For 8 crystals that contain bromine, we collect here the Poisson's ratio and effective electron mass as obtained from rev-vdW-DF2 calculations carried out in VASP 6.6.1.

| crystal | structure | Poisson's ratio | electron mass (mₑ) |
|---|---|---|---|
| Sn2AsBr | Pmn2_1 | 0.23 | 0.2 |
| In2BrCl | Amm2 | 0.30 | 0.2 |
| HgBr | I4/mmm | 0.35 | 0.3 |
| Be2Br3Cl | Cm | 0.25 | 0.3 |
| La2GeBr2 | R-3m | 0.26 | 0.4 |
| Be2BrCl3 | Cm | 0.25 | 0.4 |
| SnPbBr4 | R-3m | 0.31 | 0.4 |
| CdPbBr4 | P2/m | 0.30 | 0.7 |

Within this table, the Poisson's ratio and the effective electron mass show no clear relation to each other. At one end of the range stands HgBr, with a Poisson's ratio of 0.35, and at the other Sn2AsBr, with 0.23.